## Results table: band gaps of crystals that contain silicon

The table below lists the band gaps of 6 crystals that contain silicon, calculated with PW91 in SIESTA. Relaxation of the crystal structures had been carried out with PBE beforehand. Unlike the other columns, the mean atomic mass is taken from the formula rather than calculated.

```
crystal             band gap (eV)  mean atomic mass (u)
Co2SiGe (P2_1)               0.00                  54.6
Si5Ge (P3m1)                 0.59                  35.5
Ti2MoSiC2 (P6_3mc)           0.00                  40.6
Mg2SiSnN4 (I-4)              2.16                  31.4
Si2GeN4 (R3m)                2.48                  26.4
Zr3HfSi4 (Pmm2)              0.00                  70.6
```

As a general tendency, a higher mean atomic mass goes with a smaller band gap in this table.